Point defects in crystals that contain tellurium: defect formation energy and maximum shift of a host atom

Defect formation energy and maximum shift of a host atom were calculated for 9 point defects in crystals that contain tellurium with PBEsol in VASP and are collected below.

```
crystal     crystal structure                                                                                       defect  defect formation energy (eV)  max. shift of a host atom (Å)
GaIn2Te3                P-3m1                                                                 In vacancy, cell of 23 atoms                          0.40                           0.14
Ba2ZrTe2S2             I4/mmm                                                            He interstitial, cell of 36 atoms                          0.59                           0.12
Mn3Te2Se                P-3m1                                                          Te-on-Se antisite, cell of 24 atoms                          0.72                           0.13
Bi2Sb2Te5S                  –                                     Sb-on-Te antisite (site 1 of 5), sheet, cell of 20 atoms                          1.10                           0.25
HgCdTe2                   R3m                                                   Hg vacancy (site 1 of 2), cell of 31 atoms                          1.59                           0.37
Cd3HgTe4                   Pm                                                                 Hg vacancy, cell of 31 atoms                          1.87                           0.31
SnPbTe2                  Cmmm  Te vacancy (next to 2 Pb and 4 Sn), −1% biaxial strain in the (110) plane, cell of 31 atoms                          2.06                           0.27
Pb4TeSe3                 R-3m                                                   Se vacancy (site 2 of 2), cell of 31 atoms                          2.26                           0.14
Cd5Te3Se2                  Cm                                            Cd-on-Te antisite (site 3 of 3), cell of 30 atoms                          2.76                           0.98
```

Where the maximum shift of a host atom is larger, the defect formation energy is mostly higher too. Exception: the Hg vacancy in HgCdTe2 has the larger maximum shift of a host atom (0.37 Å vs 0.14 Å for the Se vacancy in Pb4TeSe3), but its defect formation energy is lower (1.59 eV vs 2.26 eV). Mean defect formation energy: 2.07 eV for the 3 crystals that contain cadmium, 1.19 eV for the others. Energies are for neutral defects, with atoms taken from or returned to the pure elements.